## Calculated values: bulk modulus and mean nearest-neighbour distance of crystals of space group Pm-3

The table lists the calculated bulk modulus and mean nearest-neighbour distance of 8 crystals of space group Pm-3, obtained with HSE06 in the unnamed code. The mean atomic mass follows from the formula and is not a calculated result.

```
crystal  mean atomic mass (u)  bulk modulus (GPa)  mean nearest-neighbour distance (Å)
Ta6AlNi                   146              199.13                                 2.62
RhIrW6                    175              335.15                                 2.55
V6SnPb                     79              181.54                                 2.52
V6SnSb                     68              192.69                                 2.50
Nb6CoRh                    90              219.61                                 2.61
V6CoRh                     58              246.52                                 2.37
V6GeSn                     62              195.52                                 2.43
Ta6RhIr                   173              253.50                                 2.64
```

A higher mean atomic mass mostly goes with a larger mean nearest-neighbour distance. RhIrW6 runs against this tendency: its mean atomic mass is higher than that of Ta6AlNi (175 u vs. 146 u), but its mean nearest-neighbour distance is smaller (2.55 Å vs. 2.62 Å). In the table, the largest mean nearest-neighbour distance belongs to Ta6RhIr (2.64 Å) and the smallest mean nearest-neighbour distance to V6CoRh (2.37 Å).